## The work function, mean nearest-neighbour distance and density of states near the Fermi level of films with (001) faces that contain germanium from calculation

The table lists the work function, mean nearest-neighbour distance and density of states near the Fermi level of 13 films with (001) faces that contain germanium, calculated with PBE in CP2K 2026.2.

```
crystal             crystal structure                     film  work function (eV)  mean nearest-neighbour distance (Å)  DOS within 0.2 eV of the Fermi level (states/eV per atom)
Zr2Hf3Ge10(001)                     –   9 Å, Zr at the surface                4.03                               2.6778                                                       0.32
Hf3Nb2Ge10(001)                     –   9 Å, Nb at the surface                4.23                               2.6624                                                       0.37
Ir2GeO6(001)                        –  10 Å, Ge at the surface                5.92                               1.8836                                                       0.44
Ni2SiGe(001)                        –  12 Å, Ge at the surface                4.53                               2.3136                                                       0.45
TaW2Si2Ge(001)                      –  12 Å, Ta at the surface                3.62                               2.6325                                                       0.45
CoNi2PtSi2Ge2(001)                  –   9 Å, Pt at the surface                4.67                               2.3696                                                       0.47
PtGe(001)                        Pnma                    9.1 Å                4.68                               2.5210                                                       0.47
CoNiSiGe(001)                       –   9 Å, Co at the surface                4.46                               2.3359                                                       0.49
Ti2Al3Ge(001)                       –  12 Å, Ge at the surface                3.65                               2.7272                                                       0.50
Ta3Si3GeSn2(001)                    –  13 Å, Sn at the surface                4.12                               2.6526                                                       0.64
WGe2(001)                      I4/mmm                    8.2 Å                4.33                               2.6991                                                       0.68
AlNi2Ge(001)                        –  10 Å, Ge at the surface                4.69                               2.4619                                                       0.78
TiGe2(001)                       Fddd                    8.7 Å                4.24                               2.6460                                                       0.95
```

Across the table, the mean nearest-neighbour distance mostly decreased where the work function increased. The tendency did not hold for WGe2(001) compared with TaW2Si2Ge(001): with a larger work function (4.33 eV against 3.62 eV), WGe2(001) had a larger mean nearest-neighbour distance, 2.6991 Å against 2.6325 Å. The work function ranged from 3.62 eV for TaW2Si2Ge(001) to 5.92 eV for Ir2GeO6(001).